Calculated values of distance to the site's neighbours, substitution energy and change in volume per atom for 11 bromine-doped crystals that contain sulfur follow. All runs used PET-OMat-S in UPET 0.3.1.

```
crystal      crystal structure                                                             defect  mean distance to neighbours (Å)  substitution energy (eV)  change in volume (%)
CuAsS                     Pnma                                         Br-doped, cell of 24 atoms                            2.636                      0.65                 3.003
Cu2AgPS4                Pmn2_1                                         Br-doped, cell of 32 atoms                            2.656                      0.57                 2.747
MgCdSeS                    R3m                                         Br-doped, cell of 28 atoms                            2.891                      0.43                 2.486
La2Sb2TeS               P4/nmm                                         Br-doped, cell of 24 atoms                            3.125                      0.30                 1.097
Cr2S3                      R-3                                         Br-doped, cell of 30 atoms                            2.655                      0.27                 2.984
Zn2Cd4Se3S3               P3m1                                         Br-doped, cell of 36 atoms                            2.947                      0.20                 2.461
BaS                  rock salt                                         Br-doped, cell of 32 atoms                            3.366                      0.19                 0.320
Sc2S3                     C2/m                                         Br-doped, cell of 30 atoms                            2.817                      0.16                 0.327
Ge2Se3S                     C2  Br-doped, +2% biaxial strain in the (100) plane, cell of 36 atoms                            2.588                      0.08                 0.699
Cd2HgTe2S                 P3m1                                         Br-doped, cell of 24 atoms                            3.052                     −0.40                 0.690
Rb2TeS                      P3                                         Br-doped, cell of 36 atoms                            3.389                     −1.56                −1.128
```

Substitution energy and change in volume per atom mostly rise together here. Br-doped MgCdSeS runs against this: its substitution energy is higher than that of Br-doped Cr2S3 (0.43 eV against 0.27 eV), but its change in volume per atom is smaller (2.486 % against 2.984 %).

Another pair runs against the tendency: Br-doped BaS has the higher substitution energy (0.19 eV, against 0.08 eV for Br-doped Ge2Se3S) but the smaller change in volume per atom (0.320 %, against 0.699 %). The substitution energy is highest for Br-doped CuAsS (0.65 eV) and lowest for Br-doped Rb2TeS (−1.56 eV). The substitution energy averages −0.55 eV over the 3 crystals that contain tellurium and 0.32 eV over all others.